### The density, effective electron mass, volume per atom and effective hole mass of crystals of space group R3

The table lists the density, effective electron mass, volume per atom and effective hole mass of 12 crystals of space group R3. All values were calculated with r2SCAN in VASP. Not every crystal here has been made. Calculations of this kind cannot tell whether it can be. Some are known only on paper.

| crystal | density (g/cm³) | electron mass (mₑ) | volume per atom (Å³) | hole mass (mₑ) |
|---|---|---|---|---|
| AlGaIn2S6 | 4.34 | 0.1 | 19.846 | 0.67 |
| LaLuScAlO6 | 6.28 | 0.8 | 12.734 | 1.44 |
| Mg2SiGeO6 | 4.48 | 0.4 | 9.099 | 2.29 |
| Mg2TiGeO6 | 4.44 | 1.6 | 9.905 | 1.58 |
| K6TaNbSe8 | 3.62 | 1.2 | 32.647 | 1.18 |
| LuAl2GaO6 | 6.59 | 0.4 | 9.943 | 3.18 |
| GaIn3S6 | 4.75 | 0.1 | 21.225 | 0.69 |
| ZnSn2PbO6 | 7.97 | 0.4 | 12.630 | 1.81 |
| Al7As6P | 3.53 | 0.3 | 22.500 | 0.28 |
| SnSbPS6 | 3.92 | 0.3 | 21.815 | 0.57 |
| MgCdGePbO6 | 7.35 | 0.2 | 11.581 | 1.88 |
| Si5Ge2PbC4 | 5.10 | 0.5 | 14.680 | 0.39 |

The volume per atom is largest for K6TaNbSe8, with 32.647 Å³. It is smallest for Mg2SiGeO6, with 9.099 Å³. Most crystals with a larger effective hole mass have a smaller volume per atom. The rule is not strict. K6TaNbSe8 does not fit the pattern when set beside Si5Ge2PbC4. Its effective hole mass is larger (1.18 mₑ against 0.39 mₑ). Its volume per atom is larger (32.647 Å³ against 14.680 Å³). The 6 crystals that contain oxygen have a mean volume per atom of 10.982 Å³. For the others, the mean is 22.119 Å³.